# Crystals of space group Cmcm that contain bismuth: maximum atomic spin moment, formation energy and volume per atom

Calculations with PBE in VASP 6.6.1 gave the maximum atomic spin moment, formation energy and volume per atom listed here. The table holds 9 crystals of space group Cmcm that contain bismuth. With PBE, volumes tend to come out slightly too large. Densities are then slightly too low.

```
crystal	max. spin moment of an atom (μB)	formation energy (eV/atom)	volume per atom (Å³)
Na2Fe5Bi	2.63	0.490	17.7
FeBi	2.35	0.396	20.6
Cr3BiC	1.74	0.282	14.4
K4VBi2	2.69	-0.047	42.8
Rb2CoBi2	1.24	-0.069	37.8
Rb2NiBi2	0.08	-0.207	37.2
La2Zn3Fe2Bi	2.26	-0.220	21.5
Cs2NiBi2	0.00	-0.231	41.0
CrBiO4	1.22	-1.354	13.2
```

Volume per atom does not tell us much about formation energy here. There is no clear pattern. The mean volume per atom is 19.9 Å³ for the 3 crystals that contain iron, and 31.1 Å³ for the others. K4VBi2 has the largest volume per atom, at 42.8 Å³. CrBiO4 has the smallest, at 13.2 Å³.